# Calculated volume per atom and lattice parameter c of crystals of space group I-42d that contain arsenic

The table lists the volume per atom and lattice parameter c of 11 crystals of space group I-42d that contain arsenic, calculated with PET-MAD-S 1.6 in UPET 0.3.1. Mean atomic masses follow directly from the formulas and are not calculation results.

| crystal | volume per atom (Å³) | mean atomic mass (u) | c (Å) |
|---|---|---|---|
| BSi2As | 16.232 | 35.48 | 10.06 |
| MgSiAs2 | 23.460 | 50.56 | 10.68 |
| BeGeAs2 | 19.908 | 57.87 | 10.90 |
| ZnSiAs2 | 21.515 | 60.83 | 10.97 |
| GaAlAs2 | 22.885 | 61.64 | 11.36 |
| BeSnAs2 | 22.256 | 69.39 | 11.30 |
| ZnGeAs2 | 22.593 | 71.96 | 11.22 |
| AlInAs2 | 25.473 | 72.91 | 11.72 |
| ZnSnAs2 | 25.311 | 83.48 | 11.76 |
| CdGeAs2 | 25.269 | 83.72 | 11.28 |
| CdSnAs2 | 28.370 | 95.24 | 12.00 |

CdSnAs2 has the largest lattice parameter c (12.00 Å) and BSi2As the smallest lattice parameter c (10.06 Å). Crystals with a higher mean atomic mass tend to have a larger lattice parameter c as well.

Compared with GaAlAs2, ZnGeAs2 has a higher mean atomic mass (71.96 u versus 61.64 u) and yet a smaller lattice parameter c (11.22 Å versus 11.36 Å). Replacing one element by the next member down its group raises the lattice parameter c each time (ZnSiAs2 10.97 Å, ZnGeAs2 11.22 Å, ZnSnAs2 11.76 Å).